Computed effective electron mass and band gap for sheets that contain antimony

Below are 7 sheets that contain antimony. For each one the table gives the effective electron mass and band gap, as calculated with rev-vdW-DF2 in VASP.

```
crystal,form,electron mass (mₑ),band gap (eV)
Sn2BiSb3Te8,single layer,0.1,0.657
Bi2Sb2Te5S,single layer,0.1,0.670
Sb4Te4SeS,single layer,0.1,0.859
BiSb5Te7Se2,single layer,0.1,0.606
Sb4Se3S3,2 layers,0.3,0.806
LiSbO2,2 layers,0.4,1.299
Sb2S2O,2 layers,1.1,1.467
```

There is a general tendency for the effective electron mass to be larger in crystals whose band gap is larger. Exceptions exist. For Sb4Te4SeS, the band gap is 0.859 eV and the effective electron mass 0.1 mₑ, for Sb4Se3S3 they are 0.806 eV and 0.3 mₑ, so the band gap of Sb4Te4SeS is larger while its effective electron mass is smaller. The table spans band gap values from 0.606 eV for BiSb5Te7Se2 up to 1.467 eV for Sb2S2O. Splitting the table, the 4 entries that contain tellurium come out at a mean band gap of 0.698 eV, compared with 1.191 eV for the remainder.